## Indium vacancies: calculated defect formation energy and outward shift of the neighbours

We report the defect formation energy and outward shift of the neighbours of 10 indium vacancies. All values were obtained from PBEsol calculations performed with Quantum ESPRESSO.

```
crystal      crystal structure                                       defect  defect formation energy (eV)  mean outward shift of neighbours (Å)
Al3Ga3In2N8                 Pm   In vacancy (site 1 of 2), cell of 31 atoms                          5.80                                   0.1
Hf3InN4                  Pm-3m                 In vacancy, cell of 31 atoms                         −3.36                                   0.0
AlGaIn2S6                   R3   In vacancy (site 2 of 2), cell of 29 atoms                          4.98                                  −0.1
RbIn6Au4                 P-6m2  In vacancy (11-fold site), cell of 32 atoms                          1.17                                  −0.1
ScIn3               Cu3Au type                 In vacancy, cell of 31 atoms                          0.18                                  −0.1
Ga2InN3                   P3m1   In vacancy (site 2 of 2), cell of 35 atoms                          5.75                                   0.0
GaInP2                    P3m1                 In vacancy, cell of 35 atoms                          3.59                                  −0.4
Hf2InC                P6_3/mmc                 In vacancy, cell of 31 atoms                          2.99                                   0.0
InTe                    I4/mcm   In vacancy (4-fold site), cell of 31 atoms                          1.61                                   0.1
In2CS                      R3m   In vacancy (4-fold site), cell of 27 atoms                          2.43                                   0.4
```

The defect formation energy ranges from −3.36 eV for the In vacancy in Hf3InN4 to 5.80 eV for the In vacancy in Al3Ga3In2N8. For the crystals listed, the defect formation energy shows no evident dependence on the outward shift of the neighbours.